**Crystals that contain oxygen: bulk modulus and band gap**

The following table contains bulk modulus and band gap for 6 crystals that contain oxygen. The values were calculated with VASP 6.6.1 at the PBE level.

| crystal | bulk modulus (GPa) | band gap (eV) |
|---|---|---|
| Sr3PbO (Pm-3m) | 41 | 0.000 |
| LiInO2 (Cmmm) | 69 | 1.401 |
| Mg3ZnO4 (Pm-3m) | 156 | 2.119 |
| ZrHfO4 (I-4m2) | 179 | 4.037 |
| HfSiGeSnO8 (P2) | 210 | 2.343 |
| ZnSiO3 (R32) | 210 | 2.961 |

Where the bulk modulus is higher, the band gap is, as a rule, larger too. An exception is formed by HfSiGeSnO8 and ZrHfO4: the bulk modulus of HfSiGeSnO8 (210 GPa) is higher than that of ZrHfO4 (179 GPa), yet its band gap (2.343 eV) is smaller than that of ZrHfO4 (4.037 eV). Among the crystals listed, ZrHfO4 has the largest band gap, at 4.037 eV, and Sr3PbO the smallest, at 0.000 eV.